A comparison of defect formation energy and outward shift of the neighbours for potassium vacancies

Using PET-OMat-S in UPET, the defect formation energy and outward shift of the neighbours were calculated for 12 potassium vacancies, and these values make up the table below.

\begin{tabular}{lrrrr}
\hline
crystal & crystal structure & defect & defect formation energy (eV) & mean outward shift of neighbours (Å) \\
\hline
K3Sb & Fm-3m & K vacancy (next to 8 K), cell of 31 atoms & 0.01 & -0.27 \\
KNaMg2As2 & P4mm & K vacancy, cell of 23 atoms & 1.54 & -0.09 \\
KNi2Se2 & I4/mmm & K vacancy, cell of 24 atoms & 1.33 & -0.02 \\
KMgAs & P4/nmm & K vacancy, cell of 23 atoms & 1.32 & -0.01 \\
KBi2 & cubic Laves & K vacancy, cell of 23 atoms & 0.32 & 0.01 \\
KScTeS & R3m & K vacancy, cell of 27 atoms & 1.66 & 0.01 \\
KTaO3 & cubic perovskite & K vacancy, cell of 34 atoms & 3.47 & 0.02 \\
KNiPS4 & P4\_2/mnm & K vacancy, cell of 27 atoms & 2.71 & 0.03 \\
K2Te & antifluorite & K vacancy, cell of 23 atoms & 2.00 & 0.08 \\
K2PdCl4 & P4/mmm & K vacancy, +0.75\% biaxial strain in the (001) plane, cell of 27 atoms & 4.09 & 0.10 \\
RbKSn2O3 & R-3m & K vacancy, cell of 27 atoms & 1.94 & 0.17 \\
CsKIBr & Pmm2 & K vacancy, +1\% biaxial strain in the (100) plane, cell of 31 atoms & 2.50 & 0.25 \\
\hline
\end{tabular}

In most cases, the crystals with a higher defect formation energy are also the ones whose outward shift of the neighbours is larger, so the two properties tend to rise together. An example that breaks the trend is the K vacancy in KTaO3, whose defect formation energy of 3.47 eV is higher than the 1.94 eV of the K vacancy in RbKSn2O3, but whose outward shift of the neighbours of 0.02 Å is smaller than the 0.17 Å of the K vacancy in RbKSn2O3. The defect formation energy ranges from 0.01 eV for the K vacancy in K3Sb, which has the lowest defect formation energy, up to 4.09 eV for the K vacancy in K2PdCl4, which has the highest defect formation energy.

All defects considered here are neutral, and their energies refer to atoms exchanged with the pure elements.